# Films that contain gold and their density of states near the Fermi level, work function and mean nearest-neighbour distance

For 19 films that contain gold we compute the density of states near the Fermi level, work function and mean nearest-neighbour distance with LDA, using SIESTA 5.4.2, and collect the results in the table below.

```
crystal              crystal structure                     film  DOS within 0.2 eV of the Fermi level (states/eV per atom)  work function (eV)  mean nearest-neighbour distance (Å)
Co2AuRe3B3(100)                      –   8 Å, Au at the surface                                                      0.672                5.41                               2.1483
Ni3AuPt(100)                         –   8 Å, Au at the surface                                                      1.572                5.29                               2.4620
NiCu4Au2(001)                        –   8 Å, Au at the surface                                                      0.387                5.29                               2.4648
Cu3Au3Si2(100)                       –   7 Å, Au at the surface                                                      0.384                5.22                               2.4721
Cu3Au(111)                  Cu3Au type                    4.3 Å                                                      0.311                5.30                               2.5313
AuGe2(311)                    fluorite                    5.6 Å                                                      0.413                4.65                               2.5316
ZnAuPd2(101)                         –   9 Å, Au at the surface                                                      0.284                5.56                               2.5411
Cu2AuSn3(110)                     C2/m                    8.2 Å                                                      0.441                4.53                               2.5903
AuPt(11-20)                    WC type                    4.2 Å                                                      1.162                5.28                               2.6304
LiAuPt2(110)                         –   8 Å, Li at the surface                                                      0.502                4.29                               2.6547
AlAuPt2(110)                         –   8 Å, Al at the surface                                                      0.430                5.03                               2.6726
TiAuPt2(110)                         –   8 Å, Ti at the surface                                                      0.863                4.83                               2.6761
Cu3Au3Pb2Sb4(10-10)                  –  11 Å, Pb at the surface                                                      0.348                3.93                               2.6801
MnAu2(001)                      I4/mmm                    4.3 Å                                                      0.481                4.83                               2.7277
AuSn(11-20)                  NiAs type                    4.3 Å                                                      0.431                4.18                               2.7375
MgAu(110)                    CsCl type                    4.6 Å                                                      0.438                3.84                               2.7707
Ag3Au2(10-11)                     R-3m                    9.9 Å                                                      0.295                4.83                               2.7921
Y3Au2(100)                      P4/mbm                    4.0 Å                                                      1.073                2.88                               2.8341
In3Ag3Au2(0001)                      –  10 Å, In at the surface                                                      0.326                4.30                               2.8803
```

The work function and the mean nearest-neighbour distance largely run against each other: where the work function is larger, the mean nearest-neighbour distance is usually smaller. Ag3Au2(10-11) and LiAuPt2(110) depart from the trend. With a work function of 4.83 eV, Ag3Au2(10-11) exceeds LiAuPt2(110) (4.29 eV), yet the mean nearest-neighbour distance of Ag3Au2(10-11), 2.7921 Å, is larger than that of LiAuPt2(110), 2.6547 Å.